**Crystals of space group Cmc2_1 that contain oxygen: band gaps**

Using VASP 6.6.1 with LDA, we calculated the band gaps of 7 crystals of space group Cmc2_1 that contain oxygen. The results are tabulated here. Before the present calculations, each structure was relaxed with PBEsol. Mean atomic mass is derived from composition, not from the calculations. In general, LDA underestimates band gaps relative to measurement.

```json
[
  {"crystal": "Ag2GeO3", "band gap (eV)": 0.00, "mean atomic mass (u)": 56.1},
  {"crystal": "Hf2GeN2O3", "band gap (eV)": 1.96, "mean atomic mass (u)": 63.2},
  {"crystal": "Ti2N2O", "band gap (eV)": 2.04, "mean atomic mass (u)": 27.9},
  {"crystal": "Li2SnO3", "band gap (eV)": 2.06, "mean atomic mass (u)": 30.1},
  {"crystal": "Na2GeO3", "band gap (eV)": 2.94, "mean atomic mass (u)": 27.8},
  {"crystal": "Li2GeO3", "band gap (eV)": 3.66, "mean atomic mass (u)": 22.4},
  {"crystal": "Si2N2O", "band gap (eV)": 4.87, "mean atomic mass (u)": 20.0}
]
```

- A higher mean atomic mass mostly goes with a smaller band gap, though not in every case.
- For Hf2GeN2O3 and Ag2GeO3, the trend is reversed: 63.2 u against 56.1 u in mean atomic mass, but 1.96 eV against 0.00 eV in band gap, so the band gap of Hf2GeN2O3 is larger.
- Band gaps range from 0.00 eV for Ag2GeO3 to 4.87 eV for Si2N2O.